The following table gathers 13 crystals of space group Pmm2, together with their formation energy and mean nearest-neighbour distance as calculated at the PBE level in the unnamed code. Keep in mind that the mean atomic mass needs no calculation at all: the formula alone determines it.

| crystal | mean atomic mass (u) | formation energy (eV/atom) | mean nearest-neighbour distance (Å) |
|---|---|---|---|
| MgZn2O3 | 34 | -1.813 | 1.992 |
| Ba2GaPO6 | 47 | -2.273 | 1.919 |
| Zr2HfNbO8 | 48 | -3.109 | 2.066 |
| YAlIn2N4 | 50 | -0.385 | 2.239 |
| Zr2HfSnO8 | 51 | -2.907 | 2.063 |
| HfTi2Nb3N6 | 53 | -1.336 | 2.170 |
| Nb3Co2Ni2Si5 | 55 | -0.382 | 2.392 |
| HfV3Si4 | 55 | -0.306 | 2.554 |
| YGaIn2N4 | 56 | -0.171 | 2.281 |
| NbCo2Ni | 67 | -0.061 | 2.464 |
| Zr2Pb2Br3N3 | 88 | -0.505 | 2.500 |
| In3Cu2Au2Sn | 123 | -0.085 | 2.745 |
| CuAu5Sn2 | 161 | -0.051 | 2.795 |

The formation energy is highest for CuAu5Sn2, at -0.051 eV/atom, and lowest for Zr2HfNbO8, at -3.109 eV/atom. As a rule, though not without exceptions, the crystals whose mean nearest-neighbour distance is larger are also those whose formation energy is higher. Contrary to this tendency, Zr2Pb2Br3N3 has a larger mean nearest-neighbour distance than YGaIn2N4 (2.500 Å against 2.281 Å), while its formation energy is lower (-0.505 eV/atom against -0.171 eV/atom).